## Calculated densities of states near the Fermi level of crystals of three elements

For 9 crystals of three elements, the densities of states near the Fermi level are given in the following table. The values were obtained from calculations with WC+SOC in GPAW. The structures were not relaxed in these calculations. They had already been relaxed with r2SCAN. The mean atomic mass in the table is not a result of the calculations. It follows directly from the formula.

```
crystal            DOS within 0.2 eV of the Fermi level (states/eV per atom)  mean atomic mass (u)
TaVCo6 (P-6m2)                                                         0.919                 73.19
TiWSi2 (Pmc2_1)                                                        0.716                 71.97
TaWSi2 (Pmc2_1)                                                        0.626                105.24
Zr2SnC (P6_3/mmc)                                                      0.404                 78.29
NbAl6Mo (Cmmm)                                                         0.404                 43.84
NbAl6W (Cmmm)                                                          0.395                 54.83
TaNbC2 (P4/mmm)                                                        0.341                 74.47
Cu3Ag3Sn2 (Pmm2)                                                       0.276                 93.96
Al6CuRu2 (C2/m)                                                        0.211                 47.51
```

The highest density of states near the Fermi level in the table is found for TaVCo6 (0.919 states/eV per atom), and the lowest density of states near the Fermi level for Al6CuRu2 (0.211 states/eV per atom). If the density of states near the Fermi level and the mean atomic mass of the crystals are compared, no clear pattern is found. If only the 3 crystals that contain tantalum are considered, a mean density of states near the Fermi level of 0.629 states/eV per atom is obtained, compared with 0.401 states/eV per atom for the remaining crystals.